## Computed values of effective hole mass and effective electron mass for crystals that contain scandium

Calculations with rev-vdW-DF2 in VASP 6.6.1 were carried out for 15 crystals that contain scandium. The table gives the resulting effective hole mass and effective electron mass. Unlike the other columns, the mean atomic mass is not obtained from the calculations but from the composition.

| crystal | hole mass (mₑ) | electron mass (mₑ) | mean atomic mass (u) |
|---|---|---|---|
| Sc2SeO2 (I4/mmm) | 0.497 | 3.237 | 40.2 |
| ScB7N8 (Amm2) | 4.913 | 1.334 | 14.5 |
| LaScO3 (P2/m) | 1.587 | 1.321 | 46.4 |
| ScPtSb (half-Heusler) | 0.206 | 1.155 | 120.6 |
| Sc2SnTe4 (R-3m) | 0.370 | 0.999 | 102.7 |
| ScSnBiTe4 (R3m) | 0.279 | 0.942 | 126.1 |
| Sc2BiIO4 (P4/mmm) | 0.886 | 0.872 | 61.2 |
| ScB7N8 (Cmm2) | 2.012 | 0.798 | 14.5 |
| ScAlBN3 (P3m1) | 2.803 | 0.772 | 20.8 |
| Sc3SbTe4Se2 (Pm) | 0.684 | 0.636 | 92.5 |
| ScBiSb2Te6 (R3m) | 0.181 | 0.533 | 126.3 |
| ScBN2 (Pmm2) | 1.241 | 0.531 | 20.9 |
| ScB2N3 (Fmm2) | 1.151 | 0.519 | 18.1 |
| Sc2GeSb2S7 (P-3m1) | 0.736 | 0.483 | 52.5 |
| ScGeBi3Se7 (P3m1) | 0.315 | 0.180 | 108.1 |

The largest effective hole mass in the table belongs to ScB7N8 (Amm2), at 4.913 mₑ. The smallest belongs to ScBiSb2Te6, at 0.181 mₑ. There is a general tendency for the mean atomic mass to be lower in crystals whose effective hole mass is larger. Sc2BiIO4 and Sc2SeO2 run against this tendency. Sc2BiIO4 has the larger effective hole mass of the two (0.886 mₑ against 0.497 mₑ), yet its mean atomic mass is higher (61.2 u against 40.2 u). The mean effective hole mass is 2.424 mₑ among the 5 crystals that contain boron and 0.574 mₑ among those that do not.